### Crystals of space group Cm that contain nitrogen: mean nearest-neighbour distance and band gap

The table below lists the mean nearest-neighbour distance and band gap of 12 crystals of space group Cm that contain nitrogen, all calculated with PBE in GPAW 26.7.0.

```json
[
  {"crystal": "ZrHf2TiN4", "mean nearest-neighbour distance (Å)": 2.2234, "band gap (eV)": 0.0},
  {"crystal": "TaWCN", "mean nearest-neighbour distance (Å)": 2.2014, "band gap (eV)": 0.0},
  {"crystal": "ZrHf2Ti2N5", "mean nearest-neighbour distance (Å)": 2.1921, "band gap (eV)": 0.0},
  {"crystal": "Sc2AlInN4", "mean nearest-neighbour distance (Å)": 2.1713, "band gap (eV)": 1.3},
  {"crystal": "Al2In4P3N3", "mean nearest-neighbour distance (Å)": 2.1446, "band gap (eV)": 0.0},
  {"crystal": "ZrTi2Nb2N5", "mean nearest-neighbour distance (Å)": 2.1336, "band gap (eV)": 0.0},
  {"crystal": "Al2GaPN2", "mean nearest-neighbour distance (Å)": 2.0025, "band gap (eV)": 0.3},
  {"crystal": "ZrTi5N4O6", "mean nearest-neighbour distance (Å)": 1.9765, "band gap (eV)": 1.7},
  {"crystal": "InAlN2", "mean nearest-neighbour distance (Å)": 1.9723, "band gap (eV)": 1.1},
  {"crystal": "Al2GaInN4", "mean nearest-neighbour distance (Å)": 1.9475, "band gap (eV)": 1.6},
  {"crystal": "Hf2Si3GeN8", "mean nearest-neighbour distance (Å)": 1.8703, "band gap (eV)": 2.0},
  {"crystal": "Al2B3N5", "mean nearest-neighbour distance (Å)": 1.5635, "band gap (eV)": 2.6}
]
```

As a rule of thumb, a larger mean nearest-neighbour distance goes with a smaller band gap in this table, with some exceptions. Sc2AlInN4 and ZrTi2Nb2N5 go against the tendency. Although the mean nearest-neighbour distance of Sc2AlInN4 is larger (2.1713 Å versus 2.1336 Å), its band gap is larger than that of ZrTi2Nb2N5 (1.3 eV versus 0.0 eV). Take Al2GaPN2 and ZrTi5N4O6: their mean nearest-neighbour distances (2.0025 Å and 1.9765 Å) are close, while their band gaps (0.3 eV and 1.7 eV) are clearly apart.